**Calculated interlayer binding energy and band gap for sheets that contain antimony**

In this experiment 11 sheets that contain antimony were calculated with PBE+D3(BJ) in GPAW 26.7.0, and their interlayer binding energy and band gap are set out below.

```
crystal	form	binding energy of the two layers (J/m²)	band gap (eV)
BiSbSe3	parallel, Se over a deeper Se	0.4027	0.363
InSbTe3	turned 180°, Te over a deeper Te	0.4177	0.000
BiSbTe2Se	parallel, Te over Se	0.4368	0.417
Sb2Te2Se	turned 180°, Se over a deeper Te	0.4153	0.380
NbSbC2	turned 180°, Sb over C	0.3775	0.378
ScSbTe2Se	turned 180°, Se over Sc	0.3695	0.249
BiSbTe3	turned 180°, Te over a deeper Te	0.4205	0.514
Sb2Te3	turned 180°, Te over Sb	0.4333	0.430
GaSbTeSe2	parallel, Se over Se	0.4475	0.000
SbAsTeSe2	turned 180°, Se over Se	0.2369	0.459
Sb2Se3	turned 180°, Se over Se	0.2251	0.394
```

The band gap and the interlayer binding energy show no evident connection here.